Listed here are 12 crystals of space group P-3m1 with their net spin moments per atom. The values were calculated with HSE06, using the unnamed plane-wave code. Before these calculations, the structures were relaxed with PBE. The mean atomic mass is not a calculated result but follows directly from the formula.

```
crystal,net moment per atom (μB),mean atomic mass (u)
NaVS2,0.50,35
VCuS2,0.50,45
Rb2RuF6,0.22,43
Mn2CoO3,0.00,36
CrCuS2,0.75,45
Mn2FeO3,0.00,36
Eu3Te2S,3.50,124
LiVS2,0.50,31
Cu2HgSiO4,0.06,52
Rb2IrF6,0.11,53
CdCu2SnO4,0.08,53
Rb2ReF6,0.33,52
```

The values give no sign of a systematic link between the mean atomic mass and the net spin moment per atom. Splitting the table gives a mean net spin moment per atom of 1.15 μB for the 5 crystals that contain sulfur and of 0.11 μB for all others.